# Table of substitution energy and density of states near the Fermi level for point defects in crystals that contain sulfur

Below are calculated substitution energy and density of states near the Fermi level for 10 point defects in crystals that contain sulfur. Method: r2SCAN+rVV10, program: VASP.

| crystal | crystal structure | defect | substitution energy (eV) | DOS within 0.4 eV of the Fermi level (states/eV per atom) |
|---|---|---|---|---|
| TaS2 | R3m | Br-doped, cell of 24 atoms | -0.2 | 0.402 |
| NbMoSe3S | P3m1 | Fe-doped, cell of 36 atoms | 2.7 | 0.473 |
| Cd2SeS | P4/nmm | As-doped, cell of 32 atoms | 2.3 | 0.252 |
| NbWTe2S2 | P-6m2 | In-doped, cell of 24 atoms | 2.9 | 0.641 |
| Pt4Se7S | Pm | Fe-doped, cell of 24 atoms | 0.9 | 0.315 |
| TaWMo2S8 | Pmm2 | I-doped, cell of 24 atoms | 1.6 | 0.242 |
| NbWTe3S | P3m1 | Sb-doped, cell of 24 atoms | 0.8 | 0.429 |
| TiMoTe2S2 | P-6m2 | Sc-doped, cell of 24 atoms | -1.7 | 0.616 |
| VPt3S8 | P-3m1 | Ta-doped, cell of 36 atoms | -1.1 | 0.380 |
| NbW2SnS8 | P-6m2 | P-doped, cell of 36 atoms | 2.2 | 0.217 |

I don't see any clear relation between substitution energy and density of states near the Fermi level in this table. For the 3 crystals that contain tellurium, the density of states near the Fermi level averages 0.562 states/eV per atom. The others average 0.326 states/eV per atom. Of all the crystals here, P-doped NbW2SnS8 has the lowest density of states near the Fermi level, 0.217 states/eV per atom, and In-doped NbWTe2S2 the highest, 0.641 states/eV per atom. For the defect energies, atoms are exchanged with the pure elements, and the defects carry no charge.